This section reports calculated net spin moment per atom and work function for 17 films with (100) faces. All values come from LDA calculations carried out in VASP.

| crystal | crystal structure | film | net moment per atom (μB) | work function (eV) |
|---|---|---|---|---|
| CuRhF8(100) | Imm2 | 6.2 Å | 0.18 | 8.90 |
| MnO2(100) | – | 9 Å, O at the surface | 0.96 | 6.74 |
| TiVO4(100) | Cmmm | 9.6 Å | 0.15 | 6.09 |
| Mn2SO3(100) | – | 9 Å, S at the surface | 0.92 | 5.99 |
| Fe2CoNi2Pt(100) | – | 12 Å, Pt at the surface | 1.08 | 5.51 |
| Mn2SeO3(100) | – | 9 Å, Se at the surface | 0.93 | 5.42 |
| Fe2CoNi2Rh(100) | – | 12 Å, Rh at the surface | 0.96 | 5.41 |
| FeCoNi(100) | – | 12 Å, Co at the surface | 1.20 | 5.40 |
| Co3Pd4(100) | C2/m | 5.2 Å | 1.04 | 5.09 |
| CoRh(100) | Pmmn | 5.2 Å | 1.10 | 5.01 |
| CrCoAs(100) | P4/nmm | 7.0 Å | 0.65 | 4.83 |
| Fe2Ni3(100) | C2/m | 7.1 Å | 1.43 | 4.70 |
| Mn3P2Te(100) | – | 8 Å, Te at the surface | 0.81 | 4.70 |
| MoSnO4(100) | Cmmm | 9.9 Å | 0.13 | 4.67 |
| SmGa2Pd2(100) | I4/mmm | 4.1 Å | 1.19 | 4.13 |
| TiBrCl(100) | P4/nmm | 4.4 Å | 0.67 | 3.59 |
| Ce2SiGe(100) | Pmn2_1 | 3.9 Å | 0.50 | 3.02 |

In this table the net spin moment per atom and the work function vary without any obvious connection to one another. Averaged over the 4 crystals that contain iron, the net spin moment per atom is 1.17 μB. For the remaining crystals the average is 0.71 μB.